# Calculated substitution energy and density of states near the Fermi level of zinc-doped crystals that contain carbon

The table lists the substitution energy and density of states near the Fermi level of 8 zinc-doped crystals that contain carbon, which we calculate with PBEsol in Quantum ESPRESSO.

| crystal | crystal structure | defect | substitution energy (eV) | DOS within 0.4 eV of the Fermi level (states/eV per atom) |
|---|---|---|---|---|
| Ti4C3 | R-3m | Zn-doped, cell of 28 atoms | 2.03 | 0.54 |
| Ta2AlC | P6_3/mmc | Zn-doped, cell of 32 atoms | 0.52 | 0.32 |
| LiC6 | P6/mmm | Zn-doped, cell of 28 atoms | 3.26 | 0.18 |
| NaIn2TlC2 | P-6m2 | Zn-doped, cell of 24 atoms | 0.97 | 0.28 |
| Cr2AlC | P6_3/mmc | Zn-doped, cell of 32 atoms | 0.42 | 0.82 |
| Nb2AlC | P6_3/mmc | Zn-doped, cell of 32 atoms | 0.70 | 0.37 |
| TiTaAlC | P-3m1 | Zn-doped, cell of 32 atoms | 0.72 | 0.34 |
| AlGaCO | P3m1 | Zn-doped, cell of 36 atoms | 0.52 | 0.10 |

- The highest substitution energy belongs to Zn-doped LiC6, with 3.26 eV. At the other end, the substitution energy of Zn-doped Cr2AlC is lowest, with 0.42 eV.
- The density of states near the Fermi level and the substitution energy show no clear relation in this table.
- The 5 crystals that contain aluminium have a mean substitution energy of 0.58 eV, and the others one of 2.09 eV.

The defect energies describe neutral defects, with atoms exchanged with the pure elements.